The maximum gap near the Fermi level and substitution energy of 14 point defects in crystals that contain gallium appear in the table that follows. They come from calculations with r2SCAN+D3(BJ), carried out in the unnamed plane-wave code.

```
crystal	crystal structure	defect	max. gap near the Fermi level (eV)	substitution energy (eV)
InGaZnO4	R3m	N-doped, cell of 28 atoms	1.4	5.33
GaInO3	P6_3/mmc	Hg-doped, cell of 40 atoms	1.3	5.21
ScAlGa4N6	Cm	P-doped, cell of 36 atoms	2.3	3.86
GaP	zinc blende	W-doped, cell of 32 atoms	0.6	3.13
GaS	P6_3/mmc	I-doped, cell of 32 atoms	1.2	2.17
Al3Ga5Se4S4	P3m1	P-doped, cell of 48 atoms	0.7	2.12
GaInCuAgSe4	I-4	Hg-doped, cell of 32 atoms	0.4	1.50
Ga2TeS2	I4_1md	Bi-doped, cell of 40 atoms	1.1	1.24
GaInTeSe	R3m	Sb-doped, cell of 28 atoms	0.7	1.23
Ga2O3	C2/m	F-doped, cell of 30 atoms	2.8	1.21
GaIn3Te2Se2	P3m1	Cd-doped, cell of 32 atoms	0.7	0.82
Ga3Se2S	P3m1	Te-doped, cell of 36 atoms	1.4	0.75
GaAs	zinc blende	In-doped, cell of 54 atoms	1.0	0.35
Ga3InSe4	P3m1	Al-doped, cell of 32 atoms	1.3	-0.60
```

No clear tendency links the substitution energies to the maximum gaps near the Fermi level of these crystals. Of all the crystals listed, N-doped InGaZnO4 has the highest substitution energy (5.33 eV) and Al-doped Ga3InSe4 the lowest (−0.60 eV).

Defect energies here refer to neutral defects, with atoms exchanged with the pure elements.